This entry holds the bulk modulus, Debye temperature and density of 16 crystals that contain cadmium, as calculated with Stillinger-Weber in LAMMPS 22 Jul 2025.

| crystal | structure | bulk modulus (GPa) | elastic Debye temperature (K) | density (g/cm³) |
|---|---|---|---|---|
| ZnCd3SeS3 | Pm | 64.56 | 320.85 | 4.94 |
| Zn2Cd2HgS5 | R3m | 78.05 | 304.51 | 5.24 |
| ZnCd4Se3S2 | Cm | 60.87 | 288.09 | 5.33 |
| ZnCd2TeSeS | Pmm2 | 58.93 | 259.55 | 5.45 |
| Zn2Cd3Te2Se2S | Cm | 57.75 | 242.02 | 5.57 |
| Zn3Cd3Te4SeS | P1 | 57.53 | 232.43 | 5.62 |
| ZnCd7Te4Se2S2 | Pm | 50.74 | 231.15 | 5.62 |
| Cd10Te3Se5S2 | Pm | 50.76 | 239.76 | 5.66 |
| Zn2Cd2Te3Se | Fmm2 | 53.45 | 217.16 | 5.76 |
| Cd5Te4Se | Imm2 | 44.44 | 199.19 | 5.86 |
| Cd5Hg3SeS7 | P3m1 | 62.39 | 264.07 | 6.02 |
| Cd5HgTe3Se3 | Cm | 47.19 | 202.22 | 6.21 |
| Cd3HgTe3S | Imm2 | 46.63 | 193.84 | 6.28 |
| Cd2HgTe2Se | Imm2 | 45.53 | 182.57 | 6.60 |
| Cd4Hg2TeSe5 | P3m1 | 50.03 | 207.93 | 6.62 |
| CdHg3Te3Se | Pmm2 | 44.62 | 157.07 | 7.58 |

There is a tendency for bulk modulus and Debye temperature to go up together, with some exceptions. For Cd2HgTe2Se and Cd5Te4Se the order is different: Cd2HgTe2Se has the higher bulk modulus (45.53 GPa versus 44.44 GPa), while its Debye temperature (182.57 K) is lower than that of Cd5Te4Se (199.19 K).

Of all entries, ZnCd3SeS3 shows the highest Debye temperature (320.85 K) and CdHg3Te3Se the lowest (157.07 K). Taking the 12 crystals that contain tellurium separately, their mean Debye temperature comes to 213.74 K, while the others average 294.38 K.